We report the distance to the site's neighbours, change in volume per atom, maximum gap near the Fermi level and substitution energy of 8 hafnium-doped crystals. The values were obtained from PBEsol calculations in VASP.

| crystal | crystal structure | defect | mean distance to neighbours (Å) | change in volume (%) | max. gap near the Fermi level (eV) | substitution energy (eV) |
|---|---|---|---|---|---|---|
| LiPb2BiO6 | R3 | Hf-doped, cell of 30 atoms | 2.085 | -1.50 | 1.006 | -7.9 |
| Zr3TiO8 | I-42m | Hf-doped, cell of 48 atoms | 2.176 | -0.21 | 3.385 | -0.3 |
| Ba2TiSnO6 | Fm-3m | Hf-doped, cell of 40 atoms | 2.079 | 0.16 | 2.781 | -5.8 |
| CsRbSnI6 | F-43m | Hf-doped, cell of 36 atoms | 2.826 | 0.26 | 0.924 | -3.0 |
| LuYTa2O8 | C2 | Hf-doped, cell of 24 atoms | 2.005 | 0.39 | 3.941 | 0.9 |
| Sc2TaNbO8 | P2 | Hf-doped, cell of 24 atoms | 2.076 | 0.65 | 3.683 | 1.0 |
| BaSrTi2O6 | Pmm2 | Hf-doped, cell of 40 atoms | 2.048 | 2.01 | 2.137 | -1.0 |
| SrTiO3 | cubic perovskite | Hf-doped, cell of 35 atoms | 2.032 | 2.28 | 1.979 | -0.8 |

There is a tendency for the change in volume per atom to be smaller where the distance to the site's neighbours is larger. The tendency does not hold for Hf-doped CsRbSnI6 and Hf-doped LiPb2BiO6. Although Hf-doped CsRbSnI6 has a larger distance to the site's neighbours, 2.826 Å compared with 2.085 Å, its change in volume per atom of 0.26 % is larger than the -1.50 % of Hf-doped LiPb2BiO6.

A further exception is found for Hf-doped BaSrTi2O6 relative to Hf-doped LuYTa2O8. Its distance to the site's neighbours of 2.048 Å is larger than the value of 2.005 Å for Hf-doped LuYTa2O8. Its change in volume per atom, however, is larger, at 2.01 % compared with 0.39 %. Hf-doped Ba2TiSnO6 and Hf-doped BaSrTi2O6 match closely in distance to the site's neighbours (2.079 Å, 2.048 Å) but not in change in volume per atom (0.16 %, 2.01 %).